## Computed gap between filled and empty levels and maximum atomic spin moment across point defects in crystals that contain germanium

Table of gap between filled and empty levels and maximum atomic spin moment, calculated with PBEsol+D3(BJ) in SIESTA 5.4.2, covering 6 point defects in crystals that contain germanium. The crystal structures used here come from relaxations done with PBE.

```json
[
  {"crystal": "GeSnO4", "crystal structure": "Cmmm", "defect": "N-doped, cell of 24 atoms", "gap between filled and empty levels (eV)": 0.4, "max. spin moment of an atom (μB)": 0.70},
  {"crystal": "Si5GeN8", "crystal structure": "Pm", "defect": "O-doped, cell of 28 atoms", "gap between filled and empty levels (eV)": 0.2, "max. spin moment of an atom (μB)": 0.40},
  {"crystal": "MgZnGe2O6", "crystal structure": "R3", "defect": "Ge vacancy (site 1 of 2), cell of 39 atoms", "gap between filled and empty levels (eV)": 0.0, "max. spin moment of an atom (μB)": 0.56},
  {"crystal": "Mg2SiGeN4", "crystal structure": "Pc", "defect": "Ga-doped, cell of 32 atoms", "gap between filled and empty levels (eV)": 0.0, "max. spin moment of an atom (μB)": 0.18},
  {"crystal": "Ge2SiN4", "crystal structure": "P2_1/m", "defect": "C-doped, cell of 28 atoms", "gap between filled and empty levels (eV)": 0.3, "max. spin moment of an atom (μB)": 0.71},
  {"crystal": "SiGeN2O", "crystal structure": "Cm", "defect": "Ge vacancy, −1.5% biaxial strain in the (001) plane, cell of 34 atoms", "gap between filled and empty levels (eV)": 0.3, "max. spin moment of an atom (μB)": 0.76}
]
```

In crystals whose maximum atomic spin moment is larger, the gap between filled and empty levels is mostly larger. The Ge vacancy in SiGeN2O goes against this: its maximum atomic spin moment is larger than that of N-doped GeSnO4 (0.76 μB against 0.70 μB), yet its gap between filled and empty levels of 0.3 eV is smaller than the 0.4 eV of N-doped GeSnO4.